We compute the lattice parameter a and band gap of 10 crystals of space group F-43m with PBE+D3(BJ), using GPAW, and collect the results in the table below. Unlike the other columns, the mean atomic mass is not a calculated result. It follows from the formula alone.

| crystal | a (Å) | mean atomic mass (u) | band gap (eV) |
|---|---|---|---|
| CsClO4 | 7.9600 | 39 | 5.4 |
| RbClO4 | 7.6862 | 31 | 5.3 |
| KClO4 | 7.5175 | 23 | 5.2 |
| Mg4SiSnO8 | 8.3771 | 27 | 3.2 |
| MgGa4CdO8 | 8.5796 | 39 | 2.2 |
| Be4TeO7 | 7.6241 | 23 | 1.5 |
| Zn4SiSnO8 | 8.4656 | 38 | 1.4 |
| Cd4SiSnO8 | 8.9957 | 52 | 0.6 |
| Be4TeSe7 | 10.4249 | 60 | 0.0 |
| Be4TeS7 | 9.7858 | 32 | 0.0 |

- Of all entries, Be4TeSe7 shows the largest lattice parameter a, at 10.4249 Å, while KClO4 shows the smallest lattice parameter a, at 7.5175 Å.
- The lattice parameter a and the mean atomic mass follow a common trend: where the lattice parameter a is larger, the mean atomic mass is usually higher too.
- One exception is Be4TeS7: its lattice parameter a is larger than that of CsClO4 (9.7858 Å against 7.9600 Å), yet its mean atomic mass is lower (32 u against 39 u).
- We split the table into the 3 crystals that contain chlorine and the others. Their mean lattice parameter a is 7.7212 Å and 8.8933 Å, respectively.